## Table: outward shift of the neighbours and maximum shift of a host atom for lead vacancies

Here we collect 13 lead vacancies and their outward shift of the neighbours and maximum shift of a host atom. Every value was calculated with SevenNet-l3i5, using SevenNet.

```
crystal,crystal structure,defect,mean outward shift of neighbours (Å),max. shift of a host atom (Å)
SiGe2Pb,Pmn2_1,"Pb vacancy, cell of 31 atoms",-0.52,0.75
NbAlPb2O6,P4/mmm,"Pb vacancy, cell of 29 atoms",0.04,0.56
Ti2SnPb3O9,Cmm2,"Pb vacancy (site 1 of 2), cell of 29 atoms",0.24,0.53
CaPbF4,R-3m,"Pb vacancy, −1% biaxial strain in the (0001) plane, cell of 23 atoms",0.20,0.34
Pb3Te2S,I4/mmm,"Pb vacancy (next to 4 S and 2 Te), cell of 29 atoms",0.17,0.31
BaPbO3,Imma,"Pb vacancy, cell of 29 atoms",0.16,0.28
PbClF,P4/nmm,"Pb vacancy, cell of 23 atoms",0.27,0.27
Ti2CdPb,I4/mmm,"Pb vacancy, cell of 31 atoms",-0.07,0.20
PbO2,Pbcn,"Pb vacancy, cell of 23 atoms",0.04,0.18
Pb5Se2S3,R-3m,"Pb vacancy (site 2 of 3), cell of 29 atoms",0.11,0.17
MgPb3Se4,R-3m,"Pb vacancy (site 2 of 2), cell of 31 atoms",0.01,0.15
PbS,rock salt,"Pb vacancy, cell of 31 atoms",0.09,0.09
Mg5Pb,R32,"Pb vacancy, cell of 23 atoms",-0.07,0.07
```

The largest maximum shift of a host atom in the table belongs to the Pb vacancy in SiGe2Pb (0.75 Å), the smallest maximum shift of a host atom to the Pb vacancy in Mg5Pb (0.07 Å). In this table the outward shift of the neighbours and the maximum shift of a host atom do not seem to be related in any clear way.